Below are substitution energy, distance to the site's neighbours and change in volume per atom of 14 cadmium-doped crystals. They come from r2SCAN calculations run in VASP.

```
crystal     crystal structure                      defect  substitution energy (eV)  mean distance to neighbours (Å)  change in volume (%)
LiAuSn2                 P-3m1  Cd-doped, cell of 36 atoms                     0.807                            2.991                  0.96
NbAlWC                 P6_3mc  Cd-doped, cell of 32 atoms                     1.095                            2.979                  1.40
Al4Ag3                 I4/mmm  Cd-doped, cell of 35 atoms                     0.405                            2.885                  1.00
Al2Ru                  I4/mmm  Cd-doped, cell of 48 atoms                     2.271                            2.846                  1.00
Al3InSb3As                R3m  Cd-doped, cell of 32 atoms                     0.466                            2.756                 -0.54
ScAl2             cubic Laves  Cd-doped, cell of 24 atoms                     0.760                            2.710                  1.22
Y4As2S3                 P-6m2  Cd-doped, cell of 27 atoms                     4.708                            2.710                 -0.40
In3SbAs2                   Cm  Cd-doped, cell of 24 atoms                     0.774                            2.677                 -0.59
InHgAsSe                  R3m  Cd-doped, cell of 28 atoms                     1.042                            2.635                 -0.24
GaIn2P3                  P3m1  Cd-doped, cell of 24 atoms                     1.142                            2.524                 -0.32
Ga5InP6                  P3m1  Cd-doped, cell of 36 atoms                     1.403                            2.519                  1.07
Ga3InP4                  Amm2  Cd-doped, cell of 32 atoms                     1.227                            2.494                 -0.25
AlB2                   P6/mmm  Cd-doped, cell of 24 atoms                     2.557                            2.486                  4.54
Zn4GeSnO8               F-43m  Cd-doped, cell of 28 atoms                     1.098                            2.253                  2.60
```

Between the substitution energy and the change in volume per atom, this table shows no clear connection. Averaged over the 4 crystals that contain arsenic, the change in volume per atom is -0.44 %. The remaining crystals give 1.32 %. Of all entries, Cd-doped AlB2 has the largest change in volume per atom (4.54 %). Cd-doped In3SbAs2 has the smallest (-0.59 %).